## Results for crystals that contain sulfur: maximum atomic spin moments

Using the unnamed code at the r2SCAN level, we obtain the maximum atomic spin moments of 12 crystals that contain sulfur, listed in the table. A relaxation with PBE+D3(BJ) precedes these calculations and fixes the structures. Unlike the other columns, the mean atomic mass results from the formula alone.

```
crystal,structure,max. spin moment of an atom (μB),mean atomic mass (u)
VWTeS3,P3m1,0.8,76.4
ZrReS4,P-6m2,0.2,67.6
ReMo3S8,P-6m2,0.5,60.9
TiReS4,P-6m2,0.4,60.4
HfVS4,C2/m,1.1,59.6
VSn4S10,C2/m,1.0,56.4
VSn3S8,Pmm2,1.1,55.3
V2Sn2SeS7,P3m1,1.3,53.6
VMoS4,P-6m2,0.9,45.9
VS2,Pa-3,2.2,38.4
VS2,Imma,1.1,38.4
MgTiP2S6,C2,1.3,32.6
```

The table shows a tendency for the maximum atomic spin moment to decrease as the mean atomic mass increases. A case that does not fit is the comparison of HfVS4 (mean atomic mass 59.6 u, maximum atomic spin moment 1.1 μB) with VMoS4 (mean atomic mass 45.9 u, maximum atomic spin moment 0.9 μB), where the higher mean atomic mass is accompanied by a larger maximum atomic spin moment. For the 3 crystals that contain rhenium, the mean maximum atomic spin moment is 0.4 μB, compared with 1.2 μB for the rest. VS2 (Pa-3) gives the largest maximum atomic spin moment, 2.2 μB. At the other end, ZrReS4 gives 0.2 μB.